# Crystals that contain zirconium: band gap and minimum optical phonon frequency

Using VASP and PBEsol, the band gap and minimum optical phonon frequency were calculated for 7 crystals that contain zirconium, as listed in the table below.

```
crystal    structure  band gap (eV)  min. optical phonon at Γ (cm⁻¹)
ZrHfTi2N4       Pmmm          0.000                            120.4
ZrHf3CN         Amm2          0.000                             49.8
ZrNbN           P3m1          0.000                            140.7
Zr3TiSe8       P-43m          0.251                            -41.2
ZrPN3           Amm2          0.571                             64.0
Zr2HfSiO8       C2/m          2.507                             35.4
ZrSi3O8         Fmm2          4.933                            -63.5
```

Averaged over the 4 crystals that contain nitrogen, the band gap is 0.143 eV. For the rest it is 2.564 eV. In general, where the band gap is larger, the minimum optical phonon frequency is lower, with some exceptions. It does not hold for ZrPN3 and ZrHf3CN. Here the crystal with the larger band gap, ZrPN3 (0.571 eV against 0.000 eV), is also the one whose minimum optical phonon frequency is higher (64.0 cm⁻¹ against 49.8 cm⁻¹). If a phonon frequency below is negative, read it as imaginary. That is a sign the structure, in this form, is not stable.